This table collects the calculated gap between filled and empty levels and defect formation energy of 13 argon interstitials. VASP 6.6.1 serves for all calculations, which use PBEsol.

| crystal | crystal structure | defect | gap between filled and empty levels (eV) | defect formation energy (eV) |
|---|---|---|---|---|
| SrGa2Se4 | Cccm | Ar interstitial, cell of 29 atoms | 1.748 | 0.66 |
| KMgBi | P4/nmm | Ar interstitial, cell of 25 atoms | 0.503 | 1.09 |
| WO3 | ReO3 type | Ar interstitial, cell of 33 atoms | 0.542 | 1.77 |
| Cd3TeSeS | P3m1 | Ar interstitial, cell of 25 atoms | 0.000 | 2.21 |
| Si5GeN8 | Pm | Ar interstitial, cell of 29 atoms | 3.851 | 2.82 |
| GaSb | zinc blende | Ar interstitial, cell of 33 atoms | 0.000 | 2.89 |
| La3AgSiS7 | P6_3 | Ar interstitial, cell of 25 atoms | 1.811 | 2.97 |
| SiGe | wurtzite | Ar interstitial, cell of 37 atoms | 0.337 | 3.92 |
| AlInP2 | P-4m2 | Ar interstitial, cell of 33 atoms | 1.515 | 4.45 |
| LaNbO4 | I4_1/a | Ar interstitial, cell of 25 atoms | 3.341 | 4.66 |
| AlIn3N4 | Pm | Ar interstitial, cell of 33 atoms | 0.282 | 5.62 |
| FeAs2 | Pnnm | Ar interstitial, cell of 25 atoms | 0.000 | 8.52 |
| YSc2InN4 | Pmmm | Ar interstitial, cell of 33 atoms | 0.752 | 9.22 |

Across the table, the gap between filled and empty levels gives no clear indication of the defect formation energy. The 3 crystals that contain silicon have a mean gap between filled and empty levels of 2.000 eV, and the remaining ones a mean gap between filled and empty levels of 0.868 eV.